### The lattice parameter a, formation energy, bulk modulus and band gap of crystals of space group P-43m that contain antimony

For 13 crystals of space group P-43m that contain antimony, we calculated the lattice parameter a, formation energy, bulk modulus and band gap with PBEsol, using the unnamed code. The results are collected in the table that follows.

\begin{tabular}{lrrrr}
\hline
crystal & a (Å) & formation energy (eV/atom) & bulk modulus (GPa) & band gap (eV) \\
\hline
V4Fe4BiSb3 & 5.755 & -0.155 & 173 & 0.271 \\
Ti4Co4Sb3As & 5.753 & -0.742 & 161 & 1.141 \\
Zr3TiCo4Sb4 & 5.976 & -0.782 & 151 & 1.008 \\
Sc4PdPt3Sb4 & 6.307 & -1.158 & 121 & 0.472 \\
Sc4Pd3PtSb4 & 6.297 & -1.101 & 114 & 0.174 \\
Lu3YNi4Sb4 & 6.201 & -0.911 & 106 & 0.236 \\
LuY3Ni4Sb4 & 6.248 & -0.934 & 103 & 0.283 \\
La4Pt4Bi3Sb & 6.841 & -1.053 & 90 & 0.000 \\
In7Au4Sb & 6.574 & -0.223 & 71 & 0.000 \\
Al4SbAs3 & 5.796 & -0.333 & 66 & 0.648 \\
Ga4Sb3P & 5.942 & -0.147 & 57 & 0.000 \\
Ga4Sb3As & 6.002 & -0.150 & 55 & 0.000 \\
GaIn3Sb4 & 6.418 & -0.077 & 45 & 0.000 \\
\hline
\end{tabular}

There is a general tendency in the table for a larger band gap to go along with a higher bulk modulus. The tendency does not hold everywhere. Compared with Sc4Pd3PtSb4, Al4SbAs3 has a larger band gap (0.648 eV against 0.174 eV) but a lower bulk modulus (66 GPa against 114 GPa). Of the crystals in the table, 3 contain gallium. Their mean band gap is 0.000 eV, against 0.423 eV for the others.

Band gaps calculated with PBEsol are usually smaller than measured ones.